**Point defects in crystals that contain titanium and their calculated change in volume per atom, distance to the site's neighbours and maximum atomic spin moment**

Using VASP 6.6.1 with PBE, the change in volume per atom, distance to the site's neighbours and maximum atomic spin moment were calculated for 6 point defects in crystals that contain titanium, and the results are collected below.

```
crystal	crystal structure	defect	change in volume (%)	mean distance to neighbours (Å)	max. spin moment of an atom (μB)
Ti4Al11Ni	P4mm	9.09% Si	-1.5	2.79	0.00
TiO2	P4_2/mnm	P-doped, cell of 24 atoms	10.7	2.42	0.34
Ti2CrN3	P-3m1	25% W	1.4	2.18	2.39
ZrHf2TiO8	Pmm2	6.25% N	0.9	2.14	0.50
TiTaO4	I4_1md	25% Mn	0.5	2.12	4.28
Ba2HfTiO6	Amm2	8.33% N	0.8	2.10	0.51
```

Crystals with a larger maximum atomic spin moment tend to have a smaller distance to the site's neighbours. The tendency does not hold for Ti2CrN3 with 25% W compared with ZrHf2TiO8 with 6.25% N. Although the maximum atomic spin moment of Ti2CrN3 with 25% W is larger, 2.39 μB as opposed to 0.50 μB, its distance to the site's neighbours of 2.18 Å is larger than the 2.14 Å of ZrHf2TiO8 with 6.25% N. Among the crystals listed, Ti4Al11Ni with 9.09% Si has the largest distance to the site's neighbours (2.79 Å) and Ba2HfTiO6 with 8.33% N the smallest (2.10 Å).